## Table of computed formation energy and mean nearest-neighbour distance for crystals of three elements

This table collects the calculated formation energy and mean nearest-neighbour distance of 16 crystals of three elements. UPET 0.3.1 serves for all calculations, which use PET-OMat-S.

```
crystal,structure,formation energy (eV/atom),mean nearest-neighbour distance (Å)
Sc2AlN3,R3,-1.6024,2.0073
KTiH3,cubic perovskite,-0.0697,2.1704
NiWSi4,F222,0.0071,2.5197
Y2Al3Fe,R-3m,-0.4145,2.8443
Ta3SiC4,P-43m,0.0835,1.9891
Al4GaIn3,Pm,0.1236,2.8858
Zn4Ni5Si,P4/mmm,-0.3108,2.4703
FeCuB8,C2/m,0.2181,1.7706
CsYMg8,C2/m,0.1478,3.1766
Ca3SiSe,P3m1,-0.8141,2.9684
CaBe2P2,P-3m1,-0.7511,2.3627
BaAg2S2,I4/mmm,-0.8488,2.8266
In3Pt3Sn2,Pm,-0.3418,2.7473
YGaN2,P4/mmm,-0.6970,2.3324
CoRu2Sn,Heusler,0.1622,2.6762
NbSi3C4,P3m1,-0.0408,1.9300
```

The entries do not reveal a consistent dependence of the formation energy on the mean nearest-neighbour distance. Sc2AlN3 and Ta3SiC4 have nearly the same mean nearest-neighbour distance (2.0073 Å and 1.9891 Å) but clearly different formation energy (−1.6024 eV/atom and 0.0835 eV/atom).